## Minimum direct gap, ionisation energy and electron affinity, calculated for films that contain indium

For each of 16 films that contain indium, the table gives the minimum direct gap, ionisation energy and electron affinity as calculated with HSE06 in VASP 6.6.1. Each structure had first been relaxed with PBE.

```
crystal	crystal structure	film	minimum direct gap (eV)	ionisation energy (eV)	electron affinity (eV)
Na2InCuP2(001)	P-4m2	21.3 Å	0.8	2.6	1.79
Ga2InSbAs2(11-20)	P3m1	4.3 Å	2.2	5.5	3.52
InCuSeS(11-20)	R3m	8.0 Å	1.2	5.4	4.22
In2SbP(11-20)	P3m1	8.9 Å	1.6	5.3	3.74
Al2InAs2P(100)	Imm2	6.1 Å	1.3	5.7	4.68
LaYSc2In2N6(110)	–	10 Å, La at the surface	1.3	3.4	2.15
GaIn2Sb3(100)	I-4m2	9.2 Å	1.1	4.9	3.82
AlIn2SbAs2(11-20)	P3m1	8.7 Å	1.6	5.3	3.74
AlInSbAs(11-20)	R3m	8.8 Å	1.5	5.3	3.78
InAs(10-10)	wurtzite	7.5 Å	1.4	5.3	3.92
Ga2In2SbAsN2(11-20)	–	7 Å, Sb at the surface	0.6	4.8	4.32
GaIn2As2P(11-20)	P3m1	4.2 Å	2.5	5.7	3.37
AlInAsP(11-20)	R3m	4.1 Å	2.7	6.0	3.36
InSb(10-10)	wurtzite	16.1 Å	0.8	4.9	4.05
AlInCdO4(11-20)	R3m	6.7 Å	2.7	7.1	4.43
CuInS2(110)	I-42d	7.9 Å	1.7	5.8	4.16
```

Compare Ga2InSbAs2(11-20) and InCuSeS(11-20): close in ionisation energy (5.5 eV, 5.4 eV), they are well apart in minimum direct gap (2.2 eV, 1.2 eV). As a tendency, a higher ionisation energy goes with a larger minimum direct gap.

Compare Al2InAs2P(100) with In2SbP(11-20): the ionisation energy is 5.7 eV against 5.3 eV, so higher for Al2InAs2P(100), while the minimum direct gap of Al2InAs2P(100) is smaller, 1.3 eV against 1.6 eV. InCuSeS(11-20) and AlIn2SbAs2(11-20) also run against the tendency. The ionisation energy of InCuSeS(11-20) is higher (5.4 eV versus 5.3 eV), but its minimum direct gap is smaller than that of AlIn2SbAs2(11-20) (1.2 eV versus 1.6 eV). The mean minimum direct gap is 2.0 eV over the 5 crystals that contain aluminium and 1.4 eV over the remainder.